The table below lists 9 point defects in crystals that contain yttrium. For each crystal it gives the maximum atomic spin moment and gap between filled and empty levels. All values were calculated with PBEsol in GPAW.

| crystal | crystal structure | defect | max. spin moment of an atom (μB) | gap between filled and empty levels (eV) |
|---|---|---|---|---|
| LaYNb2O8 | C2 | Mo-doped, cell of 24 atoms | 0.7 | 0.06 |
| LaYTa2O8 | P2 | W-doped, cell of 24 atoms | 0.6 | 0.07 |
| YNbGe2O8 | I-4 | Ge vacancy (site 1 of 2), cell of 23 atoms | 0.4 | 0.45 |
| Y2TeO6 | R-3 | Y vacancy, cell of 35 atoms | 0.3 | 0.20 |
| LaYO3 | P3m1 | Pb-doped, cell of 30 atoms | 0.2 | 0.11 |
| Y2O3 | P-3m1 | H interstitial, cell of 31 atoms | 0.1 | 0.00 |
| Y3AlO6 | R3 | Zn-doped, cell of 40 atoms | 0.1 | 0.00 |
| Y2Se2S | P-6m2 | Y vacancy (6-fold site), −1% biaxial strain in the (0001) plane, cell of 34 atoms | 0.1 | 0.00 |
| RbYO2 | R-3m | Ca-doped, cell of 28 atoms | 0.1 | 0.00 |

There is a tendency in the table. Crystals with a larger maximum atomic spin moment generally show a larger gap between filled and empty levels. It holds for most crystals, but not necessarily for all. Not every crystal follows this trend. Compare Mo-doped LaYNb2O8 with the Y vacancy in Y2TeO6. Mo-doped LaYNb2O8 has the larger maximum atomic spin moment of the two, 0.7 μB against 0.3 μB. Yet its gap between filled and empty levels is smaller, 0.06 eV against 0.20 eV.